# Computed band gap, bulk modulus and mean nearest-neighbour distance for selected crystals of three elements

In the table, 8 crystals of three elements appear with their band gap, bulk modulus and mean nearest-neighbour distance. Each value was calculated with PW91 in SIESTA.

| crystal | band gap (eV) | bulk modulus (GPa) | mean nearest-neighbour distance (Å) |
|---|---|---|---|
| ZnGeN2 (R3m) | 0.00 | 146.5 | 1.9058 |
| YSc2N3 (P-3m1) | 0.00 | 180.2 | 2.3103 |
| CsCaF3 (cubic perovskite) | 6.98 | 50.8 | 2.4717 |
| ZnCd2Se3 (I-4m2) | 0.69 | 51.0 | 2.5980 |
| Cd2SeS (P4/mmm) | 0.00 | 67.9 | 2.8174 |
| Na3BrCl2 (P-6m2) | 3.99 | 24.5 | 2.8873 |
| KCaI3 (P4/mbm) | 3.77 | 16.4 | 3.2500 |
| KBiTe2 (R-3m) | 1.10 | 28.7 | 3.2841 |

- When the crystals were compared by bulk modulus and by band gap, a higher bulk modulus was mostly matched by a smaller band gap.
- Comparing CsCaF3 with KCaI3 gave a counterexample. The bulk modulus of CsCaF3, 50.8 GPa, was higher than that of KCaI3, 16.4 GPa, whereas its band gap, 6.98 eV, was larger than the 3.77 eV found for KCaI3.
- Although their bulk moduli were close (50.8 GPa for CsCaF3, 51.0 GPa for ZnCd2Se3), the band gaps differed clearly: 6.98 eV against 0.69 eV.